Computed mean nearest-neighbour distance and formation energy for a set of crystals of space group Pmc2_1

Calculations with SevenNet-0 in SevenNet gave the mean nearest-neighbour distance and formation energy of the 13 crystals of space group Pmc2_1 shown below. Unlike the other columns, the mean atomic mass requires no calculation, only the formula.

| crystal | mean nearest-neighbour distance (Å) | mean atomic mass (u) | formation energy (eV/atom) |
|---|---|---|---|
| MnCoB2 | 1.9501 | 34 | -0.4388 |
| FeNiB2 | 1.9363 | 34 | -0.3192 |
| MgZn3O4 | 1.9960 | 36 | -1.7717 |
| Al2FeCo | 2.4551 | 42 | -0.4321 |
| MgZnSn2O6 | 2.0496 | 42 | -1.7893 |
| MgCdSn2O6 | 2.1012 | 47 | -1.7390 |
| CoNiGe2 | 2.3680 | 66 | -0.2949 |
| HfVCo2Si2 | 2.3754 | 67 | -0.7506 |
| Ni3PtGe4 | 2.4007 | 83 | -0.3540 |
| NbWSi2 | 2.5608 | 83 | -0.4329 |
| CoPtSiGe | 2.3381 | 89 | -0.4954 |
| VNiPt2Si2 | 2.4245 | 93 | -0.5928 |
| Cd2TeSe | 2.7417 | 108 | -0.5516 |

At the two ends of the range in mean nearest-neighbour distance stand Cd2TeSe, with 2.7417 Å, and FeNiB2, with 1.9363 Å. Where the mean atomic mass is higher, the mean nearest-neighbour distance is mostly larger too. CoPtSiGe and Al2FeCo depart from this. CoPtSiGe has the higher mean atomic mass (89 u against 42 u), yet its mean nearest-neighbour distance is smaller (2.3381 Å against 2.4551 Å).